Crystals that contain indium compared by density and volume per atom

The table collects PET-OMat-S results from UPET 0.3.1 for the density and volume per atom of 8 crystals that contain indium. We take the mean atomic mass from the formula, so it does not depend on the calculations.

```
crystal             density (g/cm³)  volume per atom (Å³)  mean atomic mass (u)
InFe (P6/mmm)                   7.7                18.363                 85.33
InMo (P4/nmm)                   9.1                19.325                105.38
InAs (NiAs type)                6.5                24.117                 94.87
Na2In3Sn3 (Pmmm)                5.8                26.632                 93.32
Na2In3Sn2Pb (Pmmm)              6.4                27.256                104.38
AlIn5As4P2 (Pmm2)               4.9                27.399                 80.23
Ga3InSb2As2 (Pm)                5.2                28.552                 89.67
GaIn3Bi2Sb2 (Cm)                6.1                36.659                134.46
```

Of all crystals listed, InMo shows the highest density, at 9.1 g/cm³, while AlIn5As4P2 shows the lowest, at 4.9 g/cm³. The density and the volume per atom run in opposite directions, with a higher density generally going with a smaller volume per atom.

GaIn3Bi2Sb2 departs from this trend: its density is higher than that of AlIn5As4P2 (6.1 g/cm³ against 4.9 g/cm³), yet its volume per atom is larger (36.659 Å³ against 27.399 Å³). GaIn3Bi2Sb2 is denser than AlIn5As4P2 despite its larger volume per atom. The reason lies in the mean atomic mass, 134.46 u for GaIn3Bi2Sb2 against 80.23 u for AlIn5As4P2, which more than offsets the extra volume because density equals mean atomic mass over volume per atom. The 3 crystals that contain arsenic have a mean density of 5.5 g/cm³, and the others one of 7.0 g/cm³.